**Comparing maximum zone-centre phonon frequency without LO shift, volume per atom and minimum optical phonon frequency across crystals that contain niobium**

The table gives calculated maximum zone-centre phonon frequency without LO shift, volume per atom and minimum optical phonon frequency for 7 crystals that contain niobium. The calculations were done in the unnamed plane-wave code at the HISS level.

| crystal | structure | max. phonon at Γ, no LO shift (cm⁻¹) | volume per atom (Å³) | min. optical phonon at Γ (cm⁻¹) |
|---|---|---|---|---|
| NbTe | NiAs type | 207.68 | 20.93 | 120.45 |
| NbSe | NiAs type | 246.71 | 17.30 | 142.62 |
| Nb2V | I4/mmm | 216.09 | 16.32 | 133.36 |
| NbS | NiAs type | 399.47 | 15.18 | 160.47 |
| Nb2PtSi2 | Immm | 529.63 | 14.99 | 112.27 |
| NbRh3 | Cu3Au type | 246.90 | 14.09 | 155.21 |
| LiNbO2 | P6_3/mmc | 758.02 | 9.36 | 70.50 |

In general, the maximum zone-centre phonon frequency without LO shift goes down as the volume per atom goes up, although not in every case. NbSe and Nb2V depart from this pattern. The volume per atom is larger for NbSe (17.30 Å³) than for Nb2V (16.32 Å³), yet the maximum zone-centre phonon frequency without LO shift of NbSe, at 246.71 cm⁻¹, is higher than the 216.09 cm⁻¹ found for Nb2V.

The largest volume per atom we found belongs to NbTe, at 20.93 Å³. The smallest belongs to LiNbO2, at 9.36 Å³. We can follow a single element down its group in NbS 15.18 Å³, NbSe 17.30 Å³, NbTe 20.93 Å³. The volume per atom increases at each step.